Table of volume per atom and band gap for crystals of space group R3 that contain oxygen

Listed here are 13 crystals of space group R3 that contain oxygen with their volume per atom and band gap, calculated at the PBEsol level using Quantum ESPRESSO 7.5.

```json
[
  {"crystal": "TiIn3O6", "volume per atom (Å³)": 12.3, "band gap (eV)": 0.000},
  {"crystal": "Y2ScInO6", "volume per atom (Å³)": 13.0, "band gap (eV)": 3.869},
  {"crystal": "TiAl3O6", "volume per atom (Å³)": 9.1, "band gap (eV)": 0.000},
  {"crystal": "TiGa3O6", "volume per atom (Å³)": 10.0, "band gap (eV)": 0.000},
  {"crystal": "CsCdP3O6", "volume per atom (Å³)": 17.3, "band gap (eV)": 3.157},
  {"crystal": "Na3LiNb4O12", "volume per atom (Å³)": 11.7, "band gap (eV)": 2.931},
  {"crystal": "AlGaBi2O6", "volume per atom (Å³)": 11.5, "band gap (eV)": 2.889},
  {"crystal": "AlInGeSnO6", "volume per atom (Å³)": 11.6, "band gap (eV)": 1.382},
  {"crystal": "LiSn2BiO6", "volume per atom (Å³)": 12.6, "band gap (eV)": 1.944},
  {"crystal": "Li4Ta3NbO12", "volume per atom (Å³)": 10.5, "band gap (eV)": 3.580},
  {"crystal": "ScTiBi2O6", "volume per atom (Å³)": 12.6, "band gap (eV)": 0.000},
  {"crystal": "YGa3O6", "volume per atom (Å³)": 10.7, "band gap (eV)": 2.912},
  {"crystal": "CsLiBi2O6", "volume per atom (Å³)": 14.9, "band gap (eV)": 0.000}
]
```

No clear trend links the band gaps in the table to the volumes per atom. CsCdP3O6 has the largest volume per atom in the table, at 17.3 Å³, while TiAl3O6 has the smallest, at 9.1 Å³.

Measured band gaps are usually larger than those calculated with PBEsol.